## Calculated net spin moments per atom of crystals of space group P4/mmm

For 13 crystals of space group P4/mmm, net spin moments per atom were calculated with GPAW at the RPBE level, and the results are collected below. Relaxation of the structures had been done with PBE before this step. As for the mean atomic mass, it is given by the formula rather than computed.

\begin{tabular}{lrr}
\hline
crystal & net moment per atom (μB) & mean atomic mass (u) \\
\hline
MnHg3 & 0.00 & 164.2 \\
FeCuPt2 & 1.01 & 127.4 \\
FeNiPt2 & 1.20 & 126.2 \\
FePt & 1.66 & 125.5 \\
Fe2PdIr & 0.00 & 102.6 \\
Fe2PtRu & 1.88 & 102.0 \\
CaOsTeO2 & 0.00 & 78.0 \\
Fe2NiRu & 1.73 & 67.9 \\
TiMn2Co4Sb & 1.36 & 64.4 \\
MnZn3 & 0.00 & 62.8 \\
FeNi & 1.64 & 57.3 \\
La2AlFeO6 & 0.36 & 45.7 \\
Sr2TiCrO6 & 0.20 & 37.1 \\
\hline
\end{tabular}

Across these crystals, net spin moment per atom does not follow mean atomic mass in any obvious way. Taking the 3 crystals that contain nickel separately, their mean net spin moment per atom is 1.52 μB, and that of the others 0.65 μB.